Volume per atom and density: values for crystals that contain cobalt

The following entries cover 9 crystals that contain cobalt. Their volume per atom and density are calculated values, obtained with PBE in Quantum ESPRESSO. The mean atomic mass requires no calculation beyond the formula itself.

<table>
<tr><th>crystal</th><th>structure</th><th>mean atomic mass (u)</th><th>volume per atom (Å³)</th><th>density (g/cm³)</th></tr>
<tr><td>Co4S5F3</td><td>Imm2</td><td>37.8</td><td>14.084</td><td>4.45</td></tr>
<tr><td>VCoO4</td><td>Cmmm</td><td>29.0</td><td>9.298</td><td>5.18</td></tr>
<tr><td>CoO</td><td>Cmc2_1</td><td>37.5</td><td>11.254</td><td>5.53</td></tr>
<tr><td>LaCo2P2</td><td>I4/mmm</td><td>63.7</td><td>16.022</td><td>6.61</td></tr>
<tr><td>Hf2CoNi2Si4</td><td>Imm2</td><td>71.7</td><td>15.612</td><td>7.63</td></tr>
<tr><td>MnFeCoNi5</td><td>P4/mmm</td><td>57.9</td><td>11.230</td><td>8.56</td></tr>
<tr><td>TiNbVCo9</td><td>P4mm</td><td>60.2</td><td>11.376</td><td>8.78</td></tr>
<tr><td>Co2Ge</td><td>Pnma</td><td>63.5</td><td>11.589</td><td>9.10</td></tr>
<tr><td>Co9Rh2Ir</td><td>P-62m</td><td>77.4</td><td>12.002</td><td>10.70</td></tr>
</table>

On the whole, the mean atomic mass is higher where the volume per atom is larger. Compared with TiNbVCo9, Co4S5F3 has the larger volume per atom (14.084 Å³ against 11.376 Å³) and yet the lower mean atomic mass (37.8 u against 60.2 u). A further exception is found in LaCo2P2 and Co9Rh2Ir. Although the volume per atom of LaCo2P2 is larger, at 16.022 Å³ compared with 12.002 Å³, its mean atomic mass (63.7 u) is lower than that of Co9Rh2Ir (77.4 u). The volume per atom ranges from 9.298 Å³ for VCoO4 to 16.022 Å³ for LaCo2P2. The volumes per atom of CoO and MnFeCoNi5, 11.254 Å³ and 11.230 Å³, are nearly equal, whereas their mean atomic masses, 37.5 u and 57.9 u, are distinctly apart.

PBE usually gives volumes slightly larger than measured, and so densities slightly too low.